For 9 crystals that contain bismuth, the density and volume per atom were calculated with PBE using VASP and are given below. The mean atomic mass is not a calculated result but follows from the chemical formula.

| crystal | structure | density (g/cm³) | mean atomic mass (u) | volume per atom (Å³) |
|---|---|---|---|---|
| Bi3H2 | R-3m | 9.51 | 126 | 21.97 |
| Bi2H3 | Pm-3m | 8.80 | 84 | 15.89 |
| PdBiN | P-6m2 | 10.08 | 110 | 18.09 |
| Bi4Te | R32 | 7.69 | 193 | 41.63 |
| Bi4Te | P6/mmm | 8.90 | 193 | 35.94 |
| Sn4Bi2O | P6/mmm | 6.98 | 130 | 30.87 |
| CaCu4Bi | F-43m | 8.06 | 84 | 17.28 |
| BiAsSe | Cm | 6.55 | 121 | 30.67 |
| InBi3O | P4/nmm | 9.86 | 152 | 25.51 |

In most cases, the mean atomic mass is higher where the volume per atom is larger. Sn4Bi2O departs from this trend: its volume per atom of 30.87 Å³ exceeds the 25.51 Å³ of InBi3O, yet its mean atomic mass of 130 u is lower than the 152 u of InBi3O.